Calculated formation energy and volume per atom of crystals of two elements

The table lists the formation energy and volume per atom of 8 crystals of two elements, calculated with PBE in SIESTA. The mean atomic mass given for each crystal follows from its formula alone.

| crystal | structure | formation energy (eV/atom) | mean atomic mass (u) | volume per atom (Å³) |
|---|---|---|---|---|
| Ni2Pd | P-3m1 | 0.0683 | 74.60 | 12.6 |
| NiCu | Cmmm | 0.0625 | 61.12 | 11.3 |
| CuSn | NiAs type | 0.0493 | 91.13 | 19.5 |
| Pd3Mo2 | Cmcm | −0.0424 | 102.23 | 15.2 |
| Ti5Si3 | P6_3/mcm | −0.7851 | 40.45 | 15.6 |
| LuI2 | fluorite | −1.1332 | 142.92 | 34.5 |
| LiI | wurtzite | −1.5091 | 66.92 | 33.7 |
| Hf3N4 | I-43d | −1.6611 | 84.50 | 15.7 |

The volume per atom is largest for LuI2, at 34.5 Å³, and smallest for NiCu, at 11.3 Å³. On the whole, the formation energy tends to be lower where the volume per atom is larger. Compare CuSn and Ti5Si3: the volume per atom is larger for CuSn (19.5 Å³ as opposed to 15.6 Å³), yet the formation energy of CuSn is higher, at 0.0493 eV/atom against −0.7851 eV/atom. A similar volume per atom does not guarantee a similar formation energy: Ti5Si3 and Hf3N4 have a volume per atom of 15.6 Å³ and 15.7 Å³, but a formation energy of −0.7851 eV/atom and −1.6611 eV/atom.